All values in the following table come from MACE-MPA-0 calculations in MACE and give the shear modulus and mean nearest-neighbour distance of 7 crystals that contain carbon.

| crystal | shear modulus (GPa) | mean nearest-neighbour distance (Å) |
|---|---|---|
| HfTa2SiC2 (P-3m1) | 74 | 2.30 |
| MnFeC2O6 (R-3) | 36 | 1.48 |
| Si5SnC6 (Pm) | 132 | 1.91 |
| Lu2CoIrC2 (Pmmm) | 74 | 2.04 |
| NbSiC2 (P3m1) | 46 | 1.98 |
| WSiC2 (P3m1) | 84 | 1.93 |
| WGeC2 (P-4m2) | 65 | 1.99 |

The largest mean nearest-neighbour distance in the table belongs to HfTa2SiC2 (2.30 Å), and the smallest to MnFeC2O6 (1.48 Å). Knowing the mean nearest-neighbour distance of a crystal here does not tell you much about its shear modulus, since the two are not related in any obvious way. Si5SnC6 and WSiC2 have nearly the same mean nearest-neighbour distance, 1.91 Å and 1.93 Å, yet their shear modulus differs clearly, at 132 GPa and 84 GPa.

These results say nothing about whether every crystal listed here can be synthesised, and some are known only from calculations.